# Calculated maximum atomic spin moments for a set of crystals of three elements

The table lists the maximum atomic spin moments of 18 crystals of three elements, calculated at the r2SCAN level with VASP 6.6.1. Structural relaxation preceded the present calculations and was carried out with PBE. The mean atomic mass listed in the table is derived from the composition rather than from the calculations.

```
crystal,structure,mean atomic mass (u),max. spin moment of an atom (μB)
NaMnF4,P2_1/c,26,3.8
MgCoO2,Cm,29,2.6
CuSnF6,R-3,37,0.8
Ti2CoSi,F-43m,46,1.5
GdScO3,Pnma,50,6.8
AlFeCo2,Heusler,50,2.9
MnPtO4,Cmmm,52,2.9
Ti2MnCo,P4/mmm,52,1.0
HfFe6Si6,P6/mmm,52,2.1
Co2SiGe,Pmn2_1,55,0.6
Fe8Co7Pt,P4/mmm,66,3.2
PrRu3C2,P6/mmm,78,2.0
Co6WMo,P-6m2,79,0.8
CoNiPd2,P-6m2,83,2.2
GdFe2Ge2,I4/mmm,83,6.8
GaMo4Se8,F-43m,83,0.2
Mn2NiPt,I4/mmm,91,4.0
Rb2MnTe2,Ibam,96,4.4
```

Within this table, no clear relation between the mean atomic mass and the maximum atomic spin moment is apparent.